Work function, surface energy and density of states near the Fermi level of films with (100) faces that contain nickel

The entries in the table are the work function, surface energy and density of states near the Fermi level of 8 films with (100) faces that contain nickel, computed with PBEsol in the unnamed plane-wave code.

| crystal | crystal structure | film | work function (eV) | surface energy (J/m²) | DOS within 0.2 eV of the Fermi level (states/eV per atom) |
|---|---|---|---|---|---|
| Ni2B(100) | I4/mcm | 9.8 Å | 4.512 | 3.131 | 0.719 |
| CoNiSiGe(100) | P2_1 | 9.0 Å | 4.791 | 1.465 | 0.609 |
| VNi2(100) | Immm | 7.5 Å | 4.521 | 2.998 | 1.111 |
| NiPdSi2(100) | Pmn2_1 | 8.5 Å | 4.805 | 1.817 | 0.399 |
| NiSi2(100) | I4/mcm | 8.2 Å | 4.942 | 1.511 | 0.407 |
| NiPd2IrGe2(100) | P4/nmm | 3.7 Å | 4.976 | 1.633 | 0.721 |
| NiGe(100) | Pnma | 5.3 Å | 4.525 | 1.885 | 0.629 |
| CaNiGe(100) | P4/nmm | 10.3 Å | 3.341 | 1.033 | 0.801 |

The highest surface energy in the table belongs to Ni2B(100) (3.131 J/m²), the lowest to CaNiGe(100) (1.033 J/m²). The work function does not follow the surface energy in any recognisable way here. If we separate the 4 crystals that contain germanium from the others, their mean surface energy is 1.504 J/m² against 2.364 J/m².